# Computed elastic constant C11 and longitudinal speed of sound for a set of crystals of two elements

This table collects the elastic constant C11 and longitudinal speed of sound of 18 crystals of two elements. The values come from GFN1-xTB calculations carried out in tblite.

| crystal | C11 (GPa) | longitudinal speed of sound (km/s) |
|---|---|---|
| GeC3 (P-4m2) | 553.6 | 10.341 |
| SiC2 (P3m1) | 426.5 | 12.220 |
| SiC (P-6m2) | 375.6 | 11.224 |
| Ir7W (Fm-3m) | 373.4 | 4.340 |
| CoSi (P2_13) | 316.8 | 6.840 |
| BAs (zinc blende) | 289.8 | 7.779 |
| TaNb6 (I4/mmm) | 156.9 | 4.222 |
| BeSe (zinc blende) | 153.0 | 6.480 |
| Si7Ge3 (R3m) | 144.5 | 6.725 |
| Si5Sn3 (P-4m2) | 112.8 | 5.215 |
| Si3Ge5 (P-43m) | 110.9 | 5.593 |
| Ge4Sn (I-4m2) | 105.6 | 4.469 |
| SiGe7 (P-43m) | 104.4 | 4.991 |
| AlAs (zinc blende) | 89.2 | 5.151 |
| SiSn (P6_3mc) | 88.5 | 4.523 |
| GeSn (zinc blende) | 86.2 | 4.107 |
| SiSn (zinc blende) | 85.5 | 4.644 |
| CuBr (wurtzite) | 65.7 | 3.671 |

The longitudinal speed of sound ranges from 3.671 km/s for CuBr to 12.220 km/s for SiC2. Where the longitudinal speed of sound is higher, the elastic constant C11 is mostly higher too. The trend does not hold for Si3Ge5 against Ir7W. Although Si3Ge5 has a higher longitudinal speed of sound, 5.593 km/s compared with 4.340 km/s, its elastic constant C11 of 110.9 GPa is lower than the 373.4 GPa of Ir7W. The 3 crystals that contain carbon have a mean longitudinal speed of sound of 11.262 km/s, against 5.250 km/s for the others.